**Density of states near the Fermi level and mean nearest-neighbour distance of crystals that contain lanthanum**

Calculations with r2SCAN in the unnamed plane-wave code provide the density of states near the Fermi level and mean nearest-neighbour distance of the 14 crystals that contain lanthanum compiled below.

```
crystal     structure  DOS within 0.2 eV of the Fermi level (states/eV per atom)  mean nearest-neighbour distance (Å)
ThLa        CsCl type                                                       2.13                                3.542
LaFeSi         P4/nmm                                                       0.91                                2.541
LaScTe         P4/nmm                                                       0.82                                3.134
LaAg2            Imma                                                       0.79                                2.947
La2Ni2Sn       P4/mbm                                                       0.68                                2.783
LaNbInC        P6_3mc                                                       0.64                                2.525
LaNiHgSi         Cmmm                                                       0.60                                2.578
LaFeAsSe       P4/nmm                                                       0.56                                2.683
La2BiTe      I4_1/amd                                                       0.50                                3.280
LaSi2        I4_1/amd                                                       0.43                                2.605
LaCu2Si2       I4/mmm                                                       0.27                                2.575
LaAu2Si2       I4/mmm                                                       0.26                                2.641
La2InNiSb4      P-4m2                                                       0.24                                3.025
LaAlGe          P-6m2                                                       0.23                                2.760
```

The lowest density of states near the Fermi level in the table is that of LaAlGe (0.23 states/eV per atom), and the highest density of states near the Fermi level is that of ThLa (2.13 states/eV per atom). Sorting the crystals by density of states near the Fermi level does not produce any clear ordering in mean nearest-neighbour distance.